**Maximum zone-centre phonon frequency without LO shift and bulk modulus for crystals of four elements**

The following table contains calculated maximum zone-centre phonon frequency without LO shift and bulk modulus for 14 crystals of four elements. All calculations used PBE and were run in VASP 6.6.1. These results do not establish that every crystal considered can be produced, and a number of them remain purely hypothetical.

| crystal | max. phonon at Γ, no LO shift (cm⁻¹) | bulk modulus (GPa) |
|---|---|---|
| Mg2ZrSnO6 (P4/mmm) | 855 | 156 |
| SiGe2PbO8 (P2) | 771 | 182 |
| ZrTiPb2O6 (Cm) | 689 | 101 |
| ScAlGaN3 (P3m1) | 685 | 215 |
| Al2GaInN4 (P-42m) | 653 | 167 |
| ScAl2InN4 (P-42m) | 651 | 158 |
| Mg3Zn2CdO6 (P3m1) | 617 | 113 |
| YSc2InN4 (I4/mmm) | 521 | 175 |
| AlGaIn2P4 (Pmm2) | 398 | 69 |
| ZnCdSeS (R3m) | 262 | 55 |
| Cd2HgSe2S (I-4m2) | 238 | 47 |
| SnPbSeS (R3m) | 182 | 38 |
| SnPbSeS (Pmm2) | 158 | 40 |
| Cs2InAgBr6 (Fm-3m) | 156 | 22 |

In most cases, a crystal whose maximum zone-centre phonon frequency without LO shift is higher also has a bulk modulus that is higher. A comparison of ZrTiPb2O6 and YSc2InN4 runs against this tendency. ZrTiPb2O6 has the higher maximum zone-centre phonon frequency without LO shift of the two (689 cm⁻¹ against 521 cm⁻¹), while its bulk modulus (101 GPa) is lower than that of YSc2InN4 (175 GPa). Taking the 4 entries that contain selenium separately, we obtain a mean maximum zone-centre phonon frequency without LO shift of 210 cm⁻¹, against 600 cm⁻¹ for the rest of the table. The values of maximum zone-centre phonon frequency without LO shift span the interval between 156 cm⁻¹, for Cs2InAgBr6, and 855 cm⁻¹, for Mg2ZrSnO6. With a maximum zone-centre phonon frequency without LO shift of 689 cm⁻¹ for ZrTiPb2O6 and 685 cm⁻¹ for ScAlGaN3, the two crystals are almost equal in this respect, but the bulk modulus is 101 GPa for ZrTiPb2O6 and 215 GPa for ScAlGaN3.